Table of point defects in crystals that contain molybdenum with their maximum gap near the Fermi level, change in volume per atom and distance to the site's neighbours

This covers 10 point defects in crystals that contain molybdenum. The maximum gap near the Fermi level, change in volume per atom and distance to the site's neighbours in the table were all obtained from r2SCAN+D3(BJ) calculations in VASP 6.6.1.

```
crystal     crystal structure                      defect  max. gap near the Fermi level (eV)  change in volume (%)  mean distance to neighbours (Å)
MoSe2                P6_3/mmc  Re-doped, cell of 24 atoms                                 0.7                 -0.43                             2.51
Mo2Se3S                  P3m1  Br-doped, cell of 24 atoms                                 0.6                  1.63                             2.64
Mo2TeSe3                 P3m1                    12.5% Ta                                 0.6                  0.38                             2.57
Mo4TeSe3S4                 Pm                    12.5% Nb                                 0.6                  0.28                             2.47
Mo4Se7S                   R3m  As-doped, cell of 24 atoms                                 0.5                 -1.61                             2.52
Mo4SeS7                  P3m1                    14.3% As                                 0.5                  0.69                             2.62
WMo3S8                   Pmm2   P-doped, cell of 24 atoms                                 0.4                 -0.82                             2.41
MoSeS                   P-3m1                    8.33% Sb                                 0.4                  0.84                             2.77
WMoSe2S2                 P3m1  Nb-doped, cell of 48 atoms                                 0.3                  0.12                             2.50
WMoS4                   P-6m2                      25% Cl                                 0.3                  1.66                             2.56
```

There is a general tendency for the change in volume per atom to be larger where the distance to the site's neighbours is larger, with some exceptions. One exception is As-doped Mo4Se7S compared with Mo4TeSe3S4 with 12.5% Nb: the distance to the site's neighbours of As-doped Mo4Se7S is larger (2.52 Å against 2.47 Å), but its change in volume per atom is smaller, at -1.61 % against 0.28 %. Likewise for Mo4SeS7 with 14.3% As and WMoS4 with 25% Cl, the distance to the site's neighbours is larger for Mo4SeS7 with 14.3% As (2.62 Å, compared with 2.56 Å for WMoS4 with 25% Cl), and still the change in volume per atom of Mo4SeS7 with 14.3% As is smaller (0.69 %, compared with 1.66 %).